**Shear modulus and minimum optical phonon frequency for a set of crystals that contain iron**

The shear modulus and minimum optical phonon frequency in this table were calculated for 9 crystals that contain iron with PET-OMat-S. The calculations were run in UPET.

| crystal | structure | shear modulus (GPa) | min. optical phonon at Γ (cm⁻¹) |
|---|---|---|---|
| CrIn2FeCu4 | R-3m | 23.89 | 57.0 |
| Mn4Fe3Pd3Pt2 | P2/m | 59.66 | 65.4 |
| CaFeCoSb2 | I-4m2 | 28.19 | 80.1 |
| MnFe2Co8Pt | Pmm2 | 78.59 | 89.4 |
| Fe2Ni3Pt3 | P4mm | 90.18 | 94.8 |
| FeRu | R-3m | 97.16 | 108.9 |
| MnFe2CoNi8 | Pmm2 | 91.68 | 111.2 |
| MnFe3 | P2/m | 80.61 | 158.3 |
| ScAlFe2O6 | R3 | 90.56 | 185.2 |

As a rule, though with some exceptions, the crystals with the higher shear moduli also have the higher minimum optical phonon frequencies. For FeRu (shear modulus 97.16 GPa, minimum optical phonon frequency 108.9 cm⁻¹) and MnFe3 (shear modulus 80.61 GPa, minimum optical phonon frequency 158.3 cm⁻¹), the tendency fails: the higher shear modulus belongs to FeRu, yet its minimum optical phonon frequency is lower. FeRu shows the highest shear modulus in the table (97.16 GPa), while the lowest belongs to CrIn2FeCu4 (23.89 GPa). Although their shear moduli are close (91.68 GPa for MnFe2CoNi8, 90.56 GPa for ScAlFe2O6), the minimum optical phonon frequencies of MnFe2CoNi8 and ScAlFe2O6 differ clearly: 111.2 cm⁻¹ against 185.2 cm⁻¹.